The table lists the defect formation energy and density of states near the Fermi level of 10 point defects in crystals that contain aluminium. All values were calculated with r2SCAN in GPAW 26.7.0.

```
crystal,crystal structure,defect,defect formation energy (eV),DOS within 0.4 eV of the Fermi level (states/eV per atom)
TiTaAl12Mo2,I4/mmm,"Ta-on-Mo antisite, cell of 32 atoms",-0.22,0.25
Al2Rh,P4/mmm,"Rh interstitial, cell of 25 atoms",-0.21,0.31
AlPt,P2_13,"Pt vacancy, cell of 31 atoms",-0.03,0.23
Al2Pt,antifluorite,"Al-on-Pt antisite, cell of 48 atoms",0.02,0.35
AlIr3,Cu3Au type,"Al-on-Ir antisite, cell of 32 atoms",0.37,0.88
NbAlWC,P6_3mc,"Al-on-W antisite, cell of 32 atoms",0.68,0.40
Al3NiRh2,P-3m1,"Ni-on-Rh antisite, cell of 36 atoms",0.82,0.51
BaAlGe,P-6m2,"Ge vacancy, cell of 23 atoms",2.60,0.55
Al4NiRhRu2,Pmm2,"Al vacancy (next to 6 Al, 2 Rh and 6 Ru), cell of 31 atoms",4.41,0.47
Zr2AlC,P6_3/mmc,"Zr vacancy, cell of 31 atoms",5.81,0.48
```

The Zr vacancy in Zr2AlC has the highest defect formation energy in the table, at 5.81 eV. The Ta-on-Mo antisite in TiTaAl12Mo2 has the lowest, at -0.22 eV. As a rule, a higher density of states near the Fermi level goes with a higher defect formation energy in this table. The Al-on-Ir antisite in AlIr3 and the Al vacancy in Al4NiRhRu2 form an exception. The Al-on-Ir antisite in AlIr3 has the higher density of states near the Fermi level of the two, with 0.88 states/eV per atom against 0.47 states/eV per atom. Its defect formation energy, however, is lower, with 0.37 eV against 4.41 eV. The defect energies are for neutral defects. The atoms involved are exchanged with the pure elements.